### Survey of defect formation energy, maximum shift of a host atom and gap between filled and empty levels in point defects in crystals that contain silicon

We ran LDA calculations in Quantum ESPRESSO for 10 point defects in crystals that contain silicon. The table gives the resulting defect formation energy, maximum shift of a host atom and gap between filled and empty levels for each of them.

```
crystal   crystal structure                                             defect  defect formation energy (eV)  max. shift of a host atom (Å)  gap between filled and empty levels (eV)
SiC                  P6_3mc          C vacancy (site 1 of 2), cell of 31 atoms                         4.115                            0.1                                     0.078
Ge2SiN4                  Pm  Ge-on-Si antisite (site 2 of 2), cell of 28 atoms                         2.426                            0.1                                     3.086
Si3N4                P6_3/m          N vacancy (site 1 of 2), cell of 27 atoms                         3.736                            0.1                                     0.000
Si2GeN4                 R3m          N vacancy (site 1 of 4), cell of 27 atoms                         3.651                            0.2                                     0.000
Si7Ge3                  R3m         Si vacancy (site 2 of 7), cell of 29 atoms                         2.536                            0.3                                     0.000
SnSiO4                 Cmmm                       Si vacancy, cell of 23 atoms                        14.337                            0.3                                     0.000
ZrSi5N8                 I-4                   O interstitial, cell of 29 atoms                        -0.661                            0.5                                     3.071
Si5GeSn2                 Pm                  Si interstitial, cell of 33 atoms                         2.315                            0.7                                     0.000
SiO2               P4_12_12                        O vacancy, cell of 23 atoms                         5.606                            1.0                                     5.454
Si4Ge3                  R3m         Si vacancy (site 6 of 8), cell of 41 atoms                         3.043                            1.9                                     0.000
```

The mean maximum shift of a host atom is 0.2 Å among the 4 crystals that contain nitrogen and 0.7 Å among the rest. The defect formation energy does not follow the maximum shift of a host atom in any obvious way here. All defects here are neutral. Their energies are for atoms exchanged with the pure elements.